### Computed mean nearest-neighbour distances for crystals of space group R-3c

The mean nearest-neighbour distances of 11 crystals of space group R-3c were computed with PET-MAD-S 1.6 in UPET 0.3.1. The table collects the results. The mean atomic mass is not a calculated result. It follows from the formula.

```
crystal    mean atomic mass (u)  mean nearest-neighbour distance (Å)
In2C3N6                   31.79                                1.399
MgCO3                     16.86                                1.447
ScBO3                     20.75                                1.527
LiOsO3                    49.03                                1.903
Sr3MgPtO6                 52.57                                2.162
Lu2O3                     79.59                                2.181
AlBiSe3                   94.58                                2.616
Na2Cl3                    30.47                                2.749
K6Br4O                    51.84                                2.863
Na2Br3                    57.14                                2.931
Cs4BaBr6                 104.40                                3.376
```

Cs4BaBr6 has the largest mean nearest-neighbour distance, at 3.376 Å, and In2C3N6 the smallest, at 1.399 Å. The mean atomic mass and the mean nearest-neighbour distance tend to rise together. The tendency does not hold for Sr3MgPtO6 and Na2Cl3. Although the mean atomic mass of Sr3MgPtO6 is higher (52.57 u against 30.47 u), its mean nearest-neighbour distance is smaller (2.162 Å against 2.749 Å).